Calculations with LDA in CP2K 2026.2 were carried out for 13 crystals that contain aluminium, and the resulting formation energy, Debye temperature and shear modulus are collected in the table.

```
crystal         structure  formation energy (eV/atom)  elastic Debye temperature (K)  shear modulus (GPa)
AlCd                 R-3m                        0.12                         204.00                16.03
Al2GaInSb4             Pm                       −0.14                         257.06                29.35
Al3BiSbAs            P3m1                       −0.18                         279.41                31.96
Al3GaSb2As2          Cmm2                       −0.29                         325.38                37.29
Al2CuAgTe4          I-42m                       −0.31                         222.21                22.32
Al3Ga3Sb2As3P        P31m                       −0.33                         341.49                40.60
Al4SbAs3             Amm2                       −0.39                         363.58                39.62
AlGaAsP        I2_12_12_1                       −0.46                         415.85                48.21
Al4AsP3              Amm2                       −0.60                         499.68                47.60
Al4P3N              P-43m                       −0.74                         611.57                59.22
Al3P2N               Imm2                       −0.85                         630.61                62.43
Al4PN3              P-43m                       −1.20                         778.78                90.16
ScAlSb2O6             R3m                       −2.42                         412.30                45.16
```

A higher Debye temperature mostly goes together with a higher shear modulus in this table. Exceptions exist, such as Al4SbAs3 compared with Al3Ga3Sb2As3P. The Debye temperature of Al4SbAs3 (363.58 K) is higher than that of Al3Ga3Sb2As3P (341.49 K), but its shear modulus (39.62 GPa) is lower than 40.60 GPa. The lowest shear modulus is obtained for AlCd (16.03 GPa) and the highest shear modulus for Al4PN3 (90.16 GPa). The mean shear modulus is 70.60 GPa for the 3 crystals that contain nitrogen and 35.81 GPa for all others in the table.